**Computed ionisation energy, electron affinity and minimum direct gap of selected films with (110) faces**

This table holds calculated ionisation energy, electron affinity and minimum direct gap for 14 films with (110) faces. The calculations used PBE as implemented in VASP 6.6.1.

| crystal | crystal structure | film | ionisation energy (eV) | electron affinity (eV) | minimum direct gap (eV) |
|---|---|---|---|---|---|
| Y2Sc3N5(110) | I4/mmm | 7.1 Å | 3.21 | 3.0 | 0.23 |
| Ba2AgSb(110) | Heusler | 8.9 Å | 2.94 | 2.8 | 0.25 |
| In5Sb3P2(110) | – | 12 Å, P at the surface | 4.74 | 4.5 | 0.27 |
| YSc2In2N5(110) | I4mm | 7.0 Å | 3.83 | 3.5 | 0.37 |
| InAs(110) | zinc blende | 8.8 Å | 4.91 | 4.1 | 0.78 |
| SiGe(110) | zinc blende | 15.9 Å, H-capped | 4.47 | 3.5 | 0.93 |
| In2AsP(110) | – | 8 Å, As at the surface | 4.94 | 3.9 | 1.06 |
| SnSe2(110) | I-42d | 17.8 Å | 6.12 | 5.0 | 1.11 |
| BAs(110) | zinc blende | 11.9 Å | 5.11 | 4.9 | 1.23 |
| Si(110) | diamond | 7.7 Å, H-capped | 4.79 | 3.6 | 1.24 |
| AlSb(110) | zinc blende | 19.8 Å | 4.81 | 4.1 | 1.29 |
| CdS(110) | zinc blende | 12.4 Å | 6.00 | 4.5 | 1.48 |
| B3AsP2(110) | – | 10 Å, As at the surface | 5.22 | 4.7 | 1.68 |
| SiC(110) | zinc blende | 15.4 Å, H-capped | 5.06 | 3.4 | 1.70 |

A higher ionisation energy mostly goes with a larger minimum direct gap in this table. One case against the trend: for SnSe2(110) the ionisation energy is 6.12 eV and the minimum direct gap is 1.11 eV, for SiC(110) the ionisation energy is 5.06 eV and the minimum direct gap is 1.70 eV. The higher ionisation energy here comes with the smaller minimum direct gap.

Mean minimum direct gap: 0.62 eV for the 4 crystals that contain indium, 1.11 eV for the rest. Similar ionisation energy, different minimum direct gap: In5Sb3P2(110) with 4.74 eV and 0.27 eV, Si(110) with 4.79 eV and 1.24 eV.